This table collects calculated density of states near the Fermi level and work function for 20 films with (110) faces, obtained with PBE as implemented in CP2K. All calculations use structures relaxed beforehand with PBEsol.

| crystal | crystal structure | film | DOS within 0.2 eV of the Fermi level (states/eV per atom) | work function (eV) |
|---|---|---|---|---|
| NbVN2(110) | Cmc2_1 | 11.8 Å | 0.50 | 2.748 |
| LaO(110) | rock salt | 3.6 Å | 1.80 | 3.084 |
| Li(110) | bcc | 12.1 Å | 0.51 | 3.200 |
| TiCrN2(110) | P4/mmm | 8.3 Å | 0.30 | 3.210 |
| BaInCuH6(110) | F-43m | 8.1 Å | 0.19 | 3.744 |
| Ti2TaWN2(110) | P4mm | 4.3 Å | 0.75 | 3.751 |
| ScCd(110) | CsCl type | 7.4 Å | 1.27 | 3.874 |
| ZrWTe8(110) | P422 | 9.1 Å | 0.43 | 3.982 |
| ZrHfZn(110) | I4mm | 9.1 Å | 1.04 | 4.169 |
| ZrTaSi4(110) | F222 | 8.5 Å | 0.49 | 4.244 |
| NiW(110) | P4/mmm | 7.5 Å | 0.92 | 4.400 |
| InAu(110) | – | 8 Å, Au at the surface | 0.29 | 4.475 |
| TiSiGe(110) | F222 | 6.3 Å | 0.50 | 4.658 |
| Nb2GaRh(110) | Pmmm | 6.9 Å | 0.80 | 4.662 |
| AlNi(110) | CsCl type | 10.1 Å | 0.50 | 4.682 |
| TiAlRu2(110) | P4/mmm | 10.7 Å | 0.66 | 4.684 |
| ZnGaNi2(110) | P4/mmm | 6.1 Å | 0.51 | 4.847 |
| NiCuSe2S2(110) | P2/m | 8.7 Å | 0.59 | 4.930 |
| Al5Ni2IrRu2(110) | P4mm | 4.2 Å | 0.95 | 4.949 |
| CoSi2(110) | fluorite | 7.5 Å | 0.64 | 4.990 |

No clear connection between density of states near the Fermi level and work function appears in these data. Of all entries, CoSi2(110) has the largest work function (4.990 eV) and NbVN2(110) the smallest (2.748 eV).